For 8 films with (001) faces, the surface energy, work function and mean nearest-neighbour distance given below were calculated with AM05 using SIESTA 5.4.2.

\begin{tabular}{lrrrrr}
\hline
crystal & crystal structure & film & surface energy (J/m²) & work function (eV) & mean nearest-neighbour distance (Å) \\
\hline
Fe(001) & bcc & 11.2 Å & 3.266 & 3.5 & 2.41 \\
Hf3C2N(001) & I4/mmm & 6.9 Å & 2.098 & 3.2 & 2.23 \\
NiCu2Sn(001) & Cmcm & 6.5 Å & 1.532 & 4.4 & 2.56 \\
Al2CuAg2(001) & Immm & 20.4 Å & 1.475 & 3.9 & 2.66 \\
NiSi(001) & P2\_13 & 11.3 Å & 1.250 & 4.6 & 2.31 \\
CaBi2(001) & Cmcm & 11.3 Å & 0.620 & 3.5 & 3.23 \\
BaPb(001) & Cmcm & 9.6 Å & 0.569 & 2.4 & 3.37 \\
PdBiSb(001) & P-1 & 6.3 Å & 0.406 & 3.8 & 2.77 \\
\hline
\end{tabular}

Comparing any two crystals, the one with the higher surface energy usually has the smaller mean nearest-neighbour distance. The tendency does not hold for NiCu2Sn(001) and NiSi(001). Although NiCu2Sn(001) has the higher surface energy, 1.532 J/m² compared with 1.250 J/m², its mean nearest-neighbour distance of 2.56 Å is larger than the 2.31 Å of NiSi(001).